## Computed density of states near the Fermi level and mean nearest-neighbour distance for a set of films that contain selenium

The following table lists 9 films that contain selenium together with their density of states near the Fermi level and mean nearest-neighbour distance, values that were obtained from PBEsol calculations carried out in VASP.

```
crystal            crystal structure                     film  DOS within 0.2 eV of the Fermi level (states/eV per atom)  mean nearest-neighbour distance (Å)
Cd2SeS(110)                   P4/mmm                    8.3 Å                                                      0.134                               2.6978
PdTeSe(11-20)                   P3m1                    9.8 Å                                                      0.334                               2.5039
Cd2SnTeSe2(11-20)              P-3m1                    6.3 Å                                                      0.398                               2.8218
Ni3Te2Se(10-10)                    –  10 Å, Se at the surface                                                      0.617                               2.5344
Pd4Se(001)                   P-42_1c                   11.3 Å                                                      0.642                               2.4447
MgCuSe2(100)                  Pmn2_1                    6.0 Å                                                      0.720                               2.3801
CoSe(10-10)                NiAs type                   12.3 Å                                                      0.860                               2.3623
Fe2TeSe(100)                    Pmmn                    5.8 Å                                                      1.000                               2.3593
AgSe(110)                zinc blende                    6.2 Å                                                      1.353                               2.4941
```

Looking across the table, the density of states near the Fermi level is mostly lower where the mean nearest-neighbour distance is larger, even if this does not hold for every pair of crystals. AgSe(110) runs against this tendency: its mean nearest-neighbour distance of 2.4941 Å is larger than that of MgCuSe2(100) (2.3801 Å), yet its density of states near the Fermi level, 1.353 states/eV per atom, is higher than the 0.720 states/eV per atom found for MgCuSe2(100).